Crystals that contain niobium: volume per atom and Debye temperature

I ran PET-OMat-S calculations in UPET for 13 crystals that contain niobium, and the table gives the resulting volume per atom and Debye temperature.

| crystal | structure | volume per atom (Å³) | elastic Debye temperature (K) |
|---|---|---|---|
| Ti3NbN4 | P4/mmm | 10.0 | 740.9 |
| Ti2NbN3 | P-3m1 | 10.1 | 699.2 |
| TaNbWC3 | I4mm | 11.1 | 550.2 |
| TaNbCN | Pmm2 | 11.3 | 607.5 |
| Ta2NbN3 | Pmc2_1 | 11.6 | 559.3 |
| TaNbCo9W | R3m | 11.9 | 467.1 |
| Nb3MoO8 | Cmmm | 12.4 | 538.8 |
| NbPtSi2 | P4/mmm | 14.8 | 264.0 |
| Nb2Cu3Ag | R-3m | 15.0 | 329.1 |
| Nb3Co3Si2GeSn | Pm | 15.8 | 359.1 |
| TiNbAl6 | C2/m | 15.9 | 608.8 |
| TaNb3P4 | Pmm2 | 16.1 | 523.7 |
| TaNb | P4/nmm | 18.3 | 142.3 |

There is a general tendency for the Debye temperature to be lower in crystals whose volume per atom is larger, with some departures. This does not hold for TiNbAl6 and TaNbCo9W. Although the volume per atom of TiNbAl6 is larger (15.9 Å³ compared with 11.9 Å³), its Debye temperature is higher (608.8 K compared with 467.1 K). Nb3Co3Si2GeSn and TiNbAl6 have nearly the same volume per atom (15.8 Å³ and 15.9 Å³), but clearly different Debye temperatures (359.1 K and 608.8 K).